Comparing crystals that contain magnesium by refractive index at 193 nm and onset of strong absorption

For 8 crystals that contain magnesium, the table gives the refractive index at 193 nm and onset of strong absorption as calculated with r2SCAN (shifted to the evGW0@r2SCAN gap). The calculations were run in VASP.

```
crystal       structure  refractive index at 193 nm  onset of absorption above 10 per μm (eV)
MgP4             P2_1/c                       2.668                                      2.96
Mg4GaInAg2S8       Amm2                       2.659                                      4.40
Mg2AsP7              P1                       2.586                                      2.80
Mg2GaAgS4         I-42m                       2.579                                      4.67
Mg2InAgS4         I-42m                       2.408                                      4.20
MgAs2P2          P2_1/c                       2.206                                      2.36
MgAs3P               Pc                       1.882                                      2.21
MgAs4            P2_1/c                       1.643                                      2.12
```

Of the crystals in the table, MgP4 has the highest refractive index at 193 nm, at 2.668, and MgAs4 has the lowest, at 1.643. The refractive index at 193 nm mostly follows the onset of strong absorption, so that a higher onset of strong absorption tends to come with a higher refractive index at 193 nm. One exception is Mg2GaAgS4 compared with MgP4: its onset of strong absorption is higher, 4.67 eV against 2.96 eV, but its refractive index at 193 nm of 2.579 is lower than the 2.668 of MgP4. The 4 crystals that contain arsenic have a mean refractive index at 193 nm of 2.079, against 2.579 for the rest.